### The densities of states near the Fermi level of crystals of space group I4/mmm

The following table contains the densities of states near the Fermi level of 6 crystals of space group I4/mmm. None of the values are measured. They were obtained from calculations with MS2 in VASP. The crystal structures were relaxed beforehand with a different method, r2SCAN. The mean atomic mass is derived from the composition given by the formula, not from any calculation.

```
crystal	mean atomic mass (u)	DOS within 0.2 eV of the Fermi level (states/eV per atom)
V2O5	25.98	0.26
Ni2IrSi6	53.12	0.16
Ni2PtSi6	53.44	0.29
BaRh2As2	98.60	0.58
LaNi2Sn2	98.74	0.77
LaPd2Ge2	99.40	0.53
```

Crystals with a higher density of states near the Fermi level tend to have a higher mean atomic mass as well, although the relation is not strict. Not every pair follows this rule. With 0.26 states/eV per atom against 0.16 states/eV per atom, V2O5 has a higher density of states near the Fermi level than Ni2IrSi6, but its mean atomic mass is lower: 25.98 u compared with 53.12 u. Of all the entries, Ni2IrSi6 shows the lowest density of states near the Fermi level and LaNi2Sn2 the highest, with values of 0.16 states/eV per atom and 0.77 states/eV per atom respectively.